The band gaps below are computed values. We got them with r2SCAN in GPAW, for 10 crystals of space group Cmm2. One thing to know: the crystal structures came from an earlier relaxation with PBEsol. Everything is calculated except the mean atomic mass. That one you read off the formula.

```
crystal        band gap (eV)  mean atomic mass (u)
Cs3Rb3I2BrCl3          4.728                    91
HfSi2GeO8              3.355                    36
Si2GeSnO8              3.193                    31
TaCu3Te2Se2            1.293                    98
VCu3Se2S2              1.042                    58
Al2In2Sb3As            0.591                    90
TaCu3As2I2             0.591                    97
TaNbMo2                0.000                   116
TiTaMo2                0.000                   105
Li2Zn5Pt5              0.000                   110
```

Put the mean atomic mass next to the band gap. Mostly, when one goes up, the other goes down. Here's an exception. The mean atomic mass of TaCu3Te2Se2, 98 u, is higher than the 90 u of Al2In2Sb3As. Even so, the band gap of TaCu3Te2Se2 is larger: 1.293 eV, where Al2In2Sb3As has 0.591 eV. Another exception is Cs3Rb3I2BrCl3 and Si2GeSnO8. Of the two, Cs3Rb3I2BrCl3 has the higher mean atomic mass, 91 u to 31 u. Yet the band gap of Cs3Rb3I2BrCl3 is larger, 4.728 eV to 3.193 eV.